# Computed minimum direct gap and effective hole mass across crystals that contain magnesium

For 8 crystals that contain magnesium, the table gives the minimum direct gap and effective hole mass. These are calculated values, obtained with PBE+D3 in SIESTA. Structures were relaxed with PBE first, and the properties were then calculated on those fixed structures with a different method. Unlike the other columns, the mean atomic mass comes from the formula alone and needs no calculation.

```json
[
  {"crystal": "Mg4CdO5 (Immm)", "mean atomic mass (u)": 29, "minimum direct gap (eV)": 2.65, "hole mass (mₑ)": 1.9},
  {"crystal": "Mg2SiSnN4 (I-4)", "mean atomic mass (u)": 31, "minimum direct gap (eV)": 2.44, "hole mass (mₑ)": 1.1},
  {"crystal": "Mg3B2S6 (Pnnm)", "mean atomic mass (u)": 26, "minimum direct gap (eV)": 1.94, "hole mass (mₑ)": 1.2},
  {"crystal": "Mg3B2Se6 (Pnnm)", "mean atomic mass (u)": 52, "minimum direct gap (eV)": 1.49, "hole mass (mₑ)": 1.0},
  {"crystal": "MgZn2CdTe4 (Pm)", "mean atomic mass (u)": 97, "minimum direct gap (eV)": 1.28, "hole mass (mₑ)": 0.2},
  {"crystal": "MgZn5O6 (Cm)", "mean atomic mass (u)": 37, "minimum direct gap (eV)": 1.25, "hole mass (mₑ)": 0.6},
  {"crystal": "Mg3Zn3Cd2O8 (P3m1)", "mean atomic mass (u)": 39, "minimum direct gap (eV)": 0.72, "hole mass (mₑ)": 0.8},
  {"crystal": "MgZn2CdO4 (R3m)", "mean atomic mass (u)": 41, "minimum direct gap (eV)": 0.56, "hole mass (mₑ)": 0.7}
]
```

Looking down the table, you will see that a larger minimum direct gap mostly comes with a larger effective hole mass, although not in every case. Compare Mg3Zn3Cd2O8 with MgZn2CdTe4. The effective hole mass is 0.8 mₑ for Mg3Zn3Cd2O8 and 0.2 mₑ for MgZn2CdTe4, so Mg3Zn3Cd2O8 has the larger effective hole mass. Even so, its minimum direct gap is smaller: 0.72 eV against 1.28 eV. The largest effective hole mass in the table belongs to Mg4CdO5, at 1.9 mₑ. At the other end, MgZn2CdTe4 has the smallest effective hole mass, at 0.2 mₑ. Keep in mind that such calculations say nothing about whether each of these crystals can actually be made. Some are known only from calculations.